This table contains density and formation energy of 13 crystals of space group P2_1/m that contain silicon, computed at the PBEsol level with the unnamed code.

| crystal | density (g/cm³) | formation energy (eV/atom) |
|---|---|---|
| NiPt3Si4 | 11.11 | -0.693 |
| CoPtSiGe | 10.71 | -0.583 |
| Pd2SiGe | 8.57 | -0.567 |
| HfVSi2 | 7.97 | -0.608 |
| NiPdSiGe | 7.95 | -0.506 |
| ZrRuSi | 7.73 | -0.924 |
| Co2SiGe | 7.57 | -0.441 |
| HfTiSi2 | 7.49 | -0.857 |
| Ni2SiGe | 7.26 | -0.476 |
| HfTiSi4 | 6.28 | -0.654 |
| ZrNbSi2 | 6.17 | -0.818 |
| ZrSi2N4 | 3.90 | -1.193 |
| Si3Sn | 3.68 | 0.148 |

Across the table, the density shows no clear dependence on the formation energy.